**Point defects in crystals that contain tin: defect formation energy and gap between filled and empty levels**

Here are the defect formation energy and gap between filled and empty levels for 17 point defects in crystals that contain tin. All values were calculated with r2SCAN, using VASP.

| crystal | crystal structure | defect | defect formation energy (eV) | gap between filled and empty levels (eV) |
|---|---|---|---|---|
| Si9Sn | R3m | Sn-on-Si antisite (site 6 of 9), cell of 30 atoms | -0.328 | 0.145 |
| ZrTiSn2S8 | C2/m | Sn interstitial, cell of 25 atoms | -0.262 | 0.000 |
| Si7Ge8Sn | F-43m | Ge-on-Si antisite (site 1 of 2), cell of 32 atoms | -0.029 | 0.579 |
| Si3Ge4Sn | P-43m | Si-on-Ge antisite, cell of 32 atoms | 0.047 | 0.493 |
| AuSnAs | C2 | Sn-on-As antisite, cell of 36 atoms | 0.507 | 0.000 |
| CdSi2SnO6 | C2/c | Si-on-Cd antisite, cell of 40 atoms | 1.045 | 2.393 |
| Si3Ge6SnPb2 | P31m | Pb vacancy, cell of 35 atoms | 1.153 | 0.000 |
| Sn3TeSeS | P3m1 | Se interstitial, cell of 25 atoms | 1.871 | 0.148 |
| SiGe6Sn5 | P31m | Ge vacancy (site 1 of 3), cell of 35 atoms | 2.151 | 0.000 |
| PbSnS2 | Pmmm | S vacancy (next to 6 Sn), cell of 23 atoms | 2.261 | 0.000 |
| Pt2SnSe3S3 | – | S vacancy (site 3 of 3), sheet, cell of 26 atoms | 2.322 | 0.381 |
| Ge7Sn | P3m1 | Ge vacancy (site 4 of 7), cell of 31 atoms | 2.478 | 0.000 |
| Si3Sn | P-4m2 | Sn interstitial, cell of 33 atoms | 3.560 | 0.000 |
| Si3SnO8 | Cmmm | O vacancy (next to 1 O, 2 Si and 1 Sn), cell of 23 atoms | 4.247 | 3.433 |
| Si2GeSnO8 | Immm | O vacancy (next to 1 Ge, 1 Si and 1 Sn), cell of 35 atoms | 4.477 | 2.716 |
| Ba3Sn2PbO9 | P-3m1 | Sn vacancy, cell of 29 atoms | 12.251 | 0.000 |
| HfSn3O8 | C222 | Sn vacancy (site 2 of 2), cell of 35 atoms | 12.486 | 0.670 |

The lowest defect formation energy belongs to the Sn-on-Si antisite in Si9Sn, at -0.328 eV. The highest belongs to the Sn vacancy in HfSn3O8, at 12.486 eV. Knowing the gap between filled and empty levels of one of these crystals doesn't tell you much about its defect formation energy.

The energies refer to neutral defects, with the pure elements as the source and sink for atoms.